**Table of band gap, surface energy and work function for films with (010) faces that contain gallium**

This table gives 6 films with (010) faces that contain gallium with their band gap, surface energy and work function, calculated in SIESTA 5.4.2 with PBE.

| crystal | crystal structure | film | band gap (eV) | surface energy (J/m²) | work function (eV) |
|---|---|---|---|---|---|
| Ga(010) | Cmce | 7.8 Å | 0.00 | 0.76 | 4.1 |
| Ti2GaSi(010) | Pmc2_1 | 10.2 Å | 0.00 | 2.18 | 4.0 |
| TaNbGa6(010) | C2/m | 9.6 Å | 0.00 | 1.44 | 4.2 |
| Al3Ga(010) | C2/m | 11.7 Å | 0.00 | 0.84 | 4.0 |
| GaPd2(010) | Pnma | 8.2 Å | 0.00 | 1.40 | 4.4 |
| TiGa6W(010) | C2/m | 5.7 Å | 0.00 | 1.33 | 4.1 |

Here work function says little about surface energy.